Computed density of states near the Fermi level, density and volume per atom for crystals that contain tungsten

All density of states near the Fermi level, density and volume per atom values for the 16 crystals that contain tungsten below were calculated in Quantum ESPRESSO at the PBEsol level.

```
crystal               DOS within 0.2 eV of the Fermi level (states/eV per atom)  density (g/cm³)  volume per atom (Å³)
RuWO5 (Amm2)                                                               0.24             6.76                  12.8
Ta3WC4 (Pm-3m)                                                             0.35            14.96                  10.7
Ti3Al2WC2 (P3m1)                                                           0.36             6.30                  13.4
Ta2W2MoN5 (C2)                                                             0.41            14.51                  10.2
W3Mo (Cmcm)                                                                0.47            17.26                  15.6
TaNbW2Mo2 (Amm2)                                                           0.48            14.37                  16.1
Hf2W3N5 (R-3m)                                                             0.49            15.40                  10.6
ZrTa2CrW2 (C2/m)                                                           0.50            14.32                  16.9
Ga5PtW2 (P4/mmm)                                                           0.54            12.50                  15.1
V3WSi2C2 (P3m1)                                                            0.61             7.55                  11.5
NbW (Cmm2)                                                                 0.65            13.98                  16.4
Ta3Pt5W2 (P4/mmm)                                                          0.69            20.17                  15.5
ReW2 (Fmmm)                                                                0.76            19.99                  15.3
VWSi (half-Heusler)                                                        0.78             8.74                  16.6
TiRu6W (P4/mmm)                                                            1.17            12.56                  13.9
CoWSi (half-Heusler)                                                       1.38            10.82                  13.9
```

At one end of the range stands Ta3Pt5W2, whose density of 20.17 g/cm³ is the highest in the table, and at the other end Ti3Al2WC2, with 6.30 g/cm³. The volume per atom and the density show no clear relation to each other in this table. The density of a crystal equals its mean atomic mass divided by its volume per atom. When the mass is given in u and the volume in Å³, the result times 1.6605 is the density in g/cm³. Ga5PtW2 and ReW2 nearly match in volume per atom, at 15.1 Å³ and 15.3 Å³, but not in density, where they give 12.50 g/cm³ and 19.99 g/cm³. Among the 3 crystals that contain silicon, the density averages 9.04 g/cm³, whereas the others give a mean of 14.08 g/cm³.